The values in the following table are the band gap and effective hole mass of 7 crystals of space group Pm. I obtained them from GLLB-SC calculations carried out in GPAW 26.7.0. The structures used here had been relaxed beforehand with PBE, not with the method of the calculations themselves.

| crystal | band gap (eV) | hole mass (mₑ) |
|---|---|---|
| Cd3HgSe2S2 | 0.97 | 0.241 |
| AlIn3N4 | 1.03 | 0.275 |
| Zn7HgSe8 | 1.40 | 0.309 |
| Ge2TeS | 0.65 | 0.495 |
| Zn7HgS8 | 2.59 | 0.560 |
| KNaTe2H2 | 4.50 | 0.833 |
| TaNbV2O10 | 2.80 | 4.768 |

I see a general tendency for the effective hole mass to be larger in crystals whose band gap is larger. Compare AlIn3N4 and Ge2TeS. Although the band gap of AlIn3N4 (1.03 eV) is larger than that of Ge2TeS (0.65 eV), the effective hole mass of AlIn3N4 (0.275 mₑ) is smaller than that of Ge2TeS (0.495 mₑ).